Calculations with PBE, carried out in the unnamed code, give the densities of the 14 crystals of two elements listed below. The mean atomic mass follows from the chemical formula alone and is not a result of the calculations.

```
crystal,density (g/cm³),mean atomic mass (u)
Pt3Ir4 (F-43m),13.1,193.4
NaIr2 (I4/mmm),10.4,135.8
PtGe (Pnma),13.2,133.9
BaY (Cmcm),4.3,113.1
Sn4S (Pm-3m),5.4,101.4
ZnAg2 (cubic Laves),8.1,93.7
Hf3C4 (P1),9.7,83.4
RbAs2 (I4/mcm),3.3,78.4
Al3W (Cu3Au type),7.2,66.2
YSc2 (P6/mmm),3.6,59.6
Ga2S (R-3m),4.7,57.2
CdF2 (fluorite),6.1,50.1
BAs (R-3m),5.2,42.9
LiO (NiAs type),2.4,11.5
```

With 13.2 g/cm³, PtGe shows the highest density of the set, whereas LiO, at 2.4 g/cm³, shows the lowest density. In most cases, a crystal with a higher density also has a higher mean atomic mass. An exception to the tendency is found in Al3W and BaY, where the density is higher for Al3W (7.2 g/cm³ versus 4.3 g/cm³) while the mean atomic mass of Al3W is lower (66.2 u versus 113.1 u). The lower density of BaY compared with Al3W, in spite of its heavier atoms, comes from the larger space each atom takes up. With a volume per atom of 43.41 Å³ against 15.31 Å³, the volume term outweighs the mass term.